### A table of density, bulk modulus, elastic constant C11 and Debye temperature for crystals of three elements

The table below lists the density, bulk modulus, elastic constant C11 and Debye temperature of 9 crystals of three elements, all calculated with SevenNet-0 in SevenNet.

```json
[
  {"crystal": "TiMoN2", "structure": "R-3m", "density (g/cm³)": 7.43, "bulk modulus (GPa)": 432.6, "C11 (GPa)": 547.55, "elastic Debye temperature (K)": 558.98},
  {"crystal": "CrMoC2", "structure": "R-3m", "density (g/cm³)": 7.41, "bulk modulus (GPa)": 251.0, "C11 (GPa)": 354.16, "elastic Debye temperature (K)": 366.92},
  {"crystal": "YScN2", "structure": "P4/nmm", "density (g/cm³)": 5.06, "bulk modulus (GPa)": 180.8, "C11 (GPa)": 315.84, "elastic Debye temperature (K)": 624.27},
  {"crystal": "VIrO3", "structure": "R3c", "density (g/cm³)": 8.98, "bulk modulus (GPa)": 212.2, "C11 (GPa)": 267.25, "elastic Debye temperature (K)": 340.43},
  {"crystal": "TiTaO4", "structure": "I-4m2", "density (g/cm³)": 6.42, "bulk modulus (GPa)": 145.6, "C11 (GPa)": 260.79, "elastic Debye temperature (K)": 339.58},
  {"crystal": "HfTiC2", "structure": "R3m", "density (g/cm³)": 7.10, "bulk modulus (GPa)": 166.9, "C11 (GPa)": 215.51, "elastic Debye temperature (K)": 290.24},
  {"crystal": "Ti4TeO3", "structure": "P-6m2", "density (g/cm³)": 6.09, "bulk modulus (GPa)": 163.0, "C11 (GPa)": 183.73, "elastic Debye temperature (K)": 303.79},
  {"crystal": "GaSbO4", "structure": "P3_121", "density (g/cm³)": 4.38, "bulk modulus (GPa)": 25.1, "C11 (GPa)": 33.29, "elastic Debye temperature (K)": 227.24},
  {"crystal": "Hg2SnF6", "structure": "P-31m", "density (g/cm³)": 6.64, "bulk modulus (GPa)": 20.3, "C11 (GPa)": 30.91, "elastic Debye temperature (K)": 150.36}
]
```

Next, compare bulk modulus and density. In this table, a higher bulk modulus usually goes along with a higher density. Not every pair follows it. Compare YScN2 and Hg2SnF6: the bulk modulus of YScN2 is 180.8 GPa, that of Hg2SnF6 is 20.3 GPa, but for the density we find 5.06 g/cm³ for YScN2 and 6.64 g/cm³ for Hg2SnF6, so the density of YScN2 is lower. Looking down the column, VIrO3 has the highest density in the table (8.98 g/cm³), while GaSbO4 has the lowest (4.38 g/cm³).